We calculate the volume per atom, formation energy and density of 7 crystals that contain nitrogen with PET-OMAD-S+D3(BJ), using UPET, and collect the results in the table below. Unlike the other columns, the mean atomic mass comes from the chemical formula, not from a calculation.

| crystal | structure | volume per atom (Å³) | formation energy (eV/atom) | density (g/cm³) | mean atomic mass (u) |
|---|---|---|---|---|---|
| AlIn2B3N6 | P-6 | 12.301 | -0.4788 | 4.197 | 31 |
| Zn4SiGeSn2N8 | P1 | 11.807 | -0.4143 | 6.256 | 44 |
| Sc5In3N8 | P3m1 | 13.437 | -1.2437 | 5.262 | 43 |
| ScGaN2 | Pmc2_1 | 12.377 | -1.2170 | 4.786 | 36 |
| ScAl2GaB2N6 | Cm | 9.325 | -1.1384 | 4.071 | 23 |
| YSc2AlN4 | Cmmm | 10.951 | -1.8710 | 4.963 | 33 |
| Ge3N4 | I-43d | 11.104 | -0.2395 | 5.852 | 39 |

In general, a higher mean atomic mass goes with a higher density in this table. Sc5In3N8 and Ge3N4 go against the tendency. The mean atomic mass of Sc5In3N8 is higher (43 u, compared with 39 u), and still its density is lower: 5.262 g/cm³ compared with 5.852 g/cm³. Sc5In3N8 has the heavier atoms but a lower density than Ge3N4. The reason is the volume per atom, which is 13.437 Å³ for Sc5In3N8 and 11.104 Å³ for Ge3N4. If you average the density over the 3 crystals that contain aluminium, you get 4.410 g/cm³. For the remaining crystals you get 5.539 g/cm³. Of all entries, Zn4SiGeSn2N8 shows the highest density (6.256 g/cm³) and ScAl2GaB2N6 the lowest (4.071 g/cm³).